## The minimum direct gaps of selected crystals that contain nitrogen, as calculated

For 7 crystals that contain nitrogen, we report the minimum direct gaps as obtained from calculations with LDA, run in VASP. The mean atomic mass listed here follows from the formula and is therefore independent of the calculations.

| crystal | structure | minimum direct gap (eV) | mean atomic mass (u) |
|---|---|---|---|
| GaBN2 | P-6m2 | 1.82 | 27.14 |
| KNO3 | Pnma | 2.73 | 20.22 |
| Al5InN6 | P3m1 | 1.59 | 27.81 |
| GaAlN2 | P-6m2 | 2.07 | 31.18 |
| LuScAlN3 | Imm2 | 0.99 | 48.15 |
| InBAsN | P-6m2 | 0.66 | 53.64 |
| Ga3InN4 | P-43m | 1.17 | 47.50 |

Of all entries, KNO3 has the largest minimum direct gap, at 2.73 eV, while InBAsN has the smallest minimum direct gap, at 0.66 eV. Looking at the mean atomic mass and the minimum direct gap side by side, one tends to fall as the other rises: a higher mean atomic mass mostly comes with a smaller minimum direct gap. Set against GaBN2, GaAlN2 breaks the pattern: with 31.18 u its mean atomic mass is higher than the 27.14 u of GaBN2, but with 2.07 eV its minimum direct gap is larger than the 1.82 eV of GaBN2. Taken together, the 3 crystals in the table that contain indium reach a mean minimum direct gap of 1.14 eV, while the others average 1.90 eV.